Calculations with PET-OMat-S+D3(BJ) in UPET supply the defect formation energy, outward shift of the neighbours and maximum shift of a host atom of 11 point defects in crystals that contain selenium, which the following table sets side by side.

| crystal | crystal structure | defect | defect formation energy (eV) | mean outward shift of neighbours (Å) | max. shift of a host atom (Å) |
|---|---|---|---|---|---|
| MgZnSe2 | P3m1 | Mg vacancy, cell of 35 atoms | 4.5 | −0.246 | 0.284 |
| Ga4TeSe2S | P3m1 | Se-on-Te antisite, cell of 32 atoms | −0.7 | −0.049 | 0.049 |
| GaSe | P-6m2 | Ga vacancy (site 1 of 2), −0.75% biaxial strain in the (0001) plane, cell of 31 atoms | 1.4 | −0.626 | 1.183 |
| Hf2SeS3 | P3m1 | S vacancy (site 2 of 3), cell of 23 atoms | 4.0 | 0.050 | 0.054 |
| ZrHfSe3S | P3m1 | Se-on-S antisite, +0.75% biaxial strain in the (0001) plane, cell of 24 atoms | 0.5 | 0.035 | 0.037 |
| Ga4Te2SeS | P3m1 | S vacancy, cell of 31 atoms | 3.2 | −0.138 | 0.146 |
| WMo3Se8 | P-6m2 | Mo vacancy (site 2 of 2), cell of 35 atoms | 4.8 | −0.059 | 0.062 |
| Sb2TeSe2 | R3m | Se vacancy (6-fold site), cell of 34 atoms | 1.9 | −0.120 | 0.275 |
| In4Se3S | P3m1 | In vacancy (site 2 of 4), cell of 31 atoms | 2.3 | −0.779 | 1.350 |
| Al2SeS | – | Se vacancy, sheet, cell of 35 atoms | 2.8 | −0.275 | 0.330 |
| Mo4Te2Se3S3 | P3m1 | Se-on-S antisite (site 1 of 3), cell of 36 atoms | 0.4 | 0.045 | 0.046 |

No crystal here has an outward shift of the neighbours above that of the S vacancy in Hf2SeS3, 0.050 Å, and none falls below that of the In vacancy in In4Se3S, −0.779 Å. Crystals with a larger maximum shift of a host atom mostly have a smaller outward shift of the neighbours. With a maximum shift of a host atom of 0.054 Å, the S vacancy in Hf2SeS3 outranks the Se-on-S antisite in ZrHfSe3S at 0.037 Å. Its outward shift of the neighbours, however, comes out larger: 0.050 Å for the S vacancy in Hf2SeS3 against 0.035 Å for the Se-on-S antisite in ZrHfSe3S.